# Net spin moment per atom and band gap calculated for crystals of space group R-3c that contain oxygen

The table below lists the net spin moment per atom and band gap of 6 crystals of space group R-3c that contain oxygen, all calculated with r2SCAN in GPAW.

| crystal | net moment per atom (μB) | band gap (eV) |
|---|---|---|
| CoCO3 | 0.600 | 1.4 |
| Cr2O3 | 0.000 | 2.6 |
| V2O3 | 0.800 | 0.0 |
| ScNiO3 | 0.200 | 0.0 |
| LaVO3 | 0.400 | 0.0 |
| LaCrO3 | 0.000 | 2.4 |

The net spin moment per atom tends to run against the band gap. Crystals whose band gap is larger mostly show a smaller net spin moment per atom, though not in every case. CoCO3 is an exception: its band gap is larger than that of ScNiO3 (1.4 eV against 0.0 eV), yet its net spin moment per atom is larger, 0.600 μB against 0.200 μB.